**Calculated Fermi velocity and maximum atomic spin moment of crystals that contain iron**

The Fermi velocity and maximum atomic spin moment of 16 crystals that contain iron were computed with VASP, using SCAN, and are shown in the following table. Structural relaxation was done beforehand, with PBEsol.

```
crystal,structure,mean Fermi velocity (×10⁵ m/s),max. spin moment of an atom (μB)
FePd,CsCl type,3.619,3.253
FePd,R-3m,4.205,3.094
FeCo2Ge,Heusler,9.333,3.082
Fe2CoRu,P4/mmm,3.185,3.080
FePd,WC type,3.350,3.054
Fe2NiPt,Pmmm,4.743,3.027
Mn2FeCo,P4/mmm,3.589,2.972
Fe2NiRu,P2/m,2.961,2.925
AlFeCo2,Heusler,7.676,2.861
FeNi,R-3m,3.844,2.800
FeCoNi,P3m1,3.006,2.753
FeNi,WC type,3.964,2.753
FeCo3,Pmmm,4.859,2.752
FeSe,NiAs type,3.735,2.545
Fe2N,P-3m1,3.486,2.334
FeMoBiP,P3m1,3.051,1.877
```

The Fermi velocity does not follow the maximum atomic spin moment in any clear way here. The maximum atomic spin moment hardly differs between FeCo2Ge (3.082 μB) and Fe2NiPt (3.027 μB), while the Fermi velocity does: 9.333 ×10⁵ m/s for FeCo2Ge, 4.743 ×10⁵ m/s for Fe2NiPt.